Calculations with revPBE, run in GPAW 26.7.0, supply the mean nearest-neighbour distance, Debye temperature, density and shear modulus of the 7 elemental crystals in the table.

| crystal | structure | mean nearest-neighbour distance (Å) | elastic Debye temperature (K) | density (g/cm³) | shear modulus (GPa) |
|---|---|---|---|---|---|
| W | bcc | 2.7639 | 368.0 | 18.8 | 148.1 |
| Sn | diamond | 2.8971 | 194.1 | 5.3 | 20.3 |
| Si | diamond | 2.3810 | 628.6 | 2.2 | 61.9 |
| Nb | bcc | 2.8757 | 230.6 | 8.4 | 27.3 |
| Au | fcc | 2.9699 | 127.3 | 17.7 | 17.7 |
| Ge | diamond | 2.5135 | 320.6 | 4.9 | 39.4 |
| Ti | fcc | 2.9256 | 367.4 | 4.5 | 37.2 |

Of all entries, W shows the highest shear modulus (148.1 GPa), while Au shows the lowest (17.7 GPa). The table shows a tendency for the Debye temperature to increase along with the shear modulus. Compare W with Si: the shear modulus of W, 148.1 GPa, exceeds that of Si, 61.9 GPa, yet the Debye temperature of W, 368.0 K, is lower than the 628.6 K of Si.

As a rule, revPBE overestimates volumes slightly and therefore underestimates densities slightly.